### Computed work function and density of states near the Fermi level across films that contain tellurium

We report the work function and density of states near the Fermi level of 6 films that contain tellurium. The values were obtained from MS2 calculations in GPAW. Structural relaxation was carried out earlier with a separate method, PBEsol.

| crystal | crystal structure | film | work function (eV) | DOS within 0.2 eV of the Fermi level (states/eV per atom) |
|---|---|---|---|---|
| TaTe3Se(110) | – | 9 Å, Se at the surface | 4.215 | 0.416 |
| TaTe3S(110) | – | 9 Å, S at the surface | 4.262 | 0.444 |
| NiTe2(10-11) | CdI2 type | 11.1 Å | 4.951 | 0.459 |
| CdGeTe2(100) | – | 12 Å, Cd at the surface | 4.632 | 0.305 |
| TeSe(001) | P4/mmm | 9.4 Å | 4.419 | 0.516 |
| YInBiTe3(10-10) | – | 8 Å, Y at the surface | 4.952 | 0.335 |

Of all crystals listed, TeSe(001) has the highest density of states near the Fermi level (0.516 states/eV per atom), while CdGeTe2(100) has the lowest density of states near the Fermi level (0.305 states/eV per atom). No consistent trend connects the density of states near the Fermi level with the work function in this table.